This table holds calculated values of the minimum direct gap and effective electron mass for 11 crystals that contain oxygen. The calculations were done in SIESTA at the PW91 level.

| crystal | structure | minimum direct gap (eV) | electron mass (mₑ) |
|---|---|---|---|
| AlInO3 | R3c | 2.183 | 0.3 |
| Mg3CdO4 | P3m1 | 1.203 | 0.3 |
| ZnSiO3 | C2/m | 2.819 | 0.3 |
| KClO4 | I4_1/a | 5.081 | 0.6 |
| ScBiO3 | R3c | 3.023 | 0.7 |
| KIO4 | I4_1/a | 1.848 | 0.8 |
| KBrO4 | I4_1/a | 2.704 | 0.8 |
| LaScO3 | I4/mcm | 3.307 | 0.8 |
| LaClO | P4/nmm | 4.073 | 0.9 |
| CaAu2O4 | I4_1/a | 1.472 | 2.2 |
| SrAu2O4 | I4_1/a | 1.426 | 2.3 |

The minimum direct gap does not follow the effective electron mass in any clear way across this table.